### Results for crystals that contain bismuth: mean nearest-neighbour distance, transverse speed of sound and Young's modulus

We calculated the mean nearest-neighbour distance, transverse speed of sound and Young's modulus of 15 crystals that contain bismuth with SevenNet-0 in SevenNet and give the results in the table.

```
crystal,structure,mean nearest-neighbour distance (Å),transverse speed of sound (km/s),Young's modulus (GPa)
LuAl2BiO6,R3,1.980,3.2,213.8
BiSbO4,P2_1/c,2.013,2.1,83.8
Fe2RuBiO6,R3,2.058,2.3,102.3
ZnSnBi2O6,R3,2.116,1.8,73.2
ScRuBi2O6,R3,2.126,2.1,93.8
GaBi3O6,R3,2.137,1.4,50.0
In2Ag3BiO6,C2/m,2.149,1.7,55.6
NaBiO2,R-3m,2.466,2.1,77.6
Bi4AsIO4,C2/m,2.476,1.7,63.0
CuBiTe2,P-4m2,2.721,0.8,12.9
AlGaBiSb,Pmm2,2.721,1.6,36.5
YRuBi,half-Heusler,2.872,1.7,70.3
CuBiTe2,R-3m,2.928,1.3,36.4
MgHgBi,P4/nmm,3.008,0.8,15.4
Sr3Bi4,Fdd2,3.312,1.0,18.7
```

The mean nearest-neighbour distance ranges from 1.980 Å for LuAl2BiO6 up to 3.312 Å for Sr3Bi4. As a tendency, the crystals with the higher transverse speeds of sound are those with the smaller mean nearest-neighbour distances, with some exceptions.

One case against the tendency: Bi4AsIO4 has a transverse speed of sound of 1.7 km/s and GaBi3O6 one of 1.4 km/s, but the mean nearest-neighbour distance of Bi4AsIO4 (2.476 Å) is larger than that of GaBi3O6 (2.137 Å). A further case is CuBiTe2 (R-3m) compared with CuBiTe2 (P-4m2). Although CuBiTe2 (R-3m) has the higher transverse speed of sound of the two, at 1.3 km/s against 0.8 km/s, it shows the larger mean nearest-neighbour distance, 2.928 Å against 2.721 Å.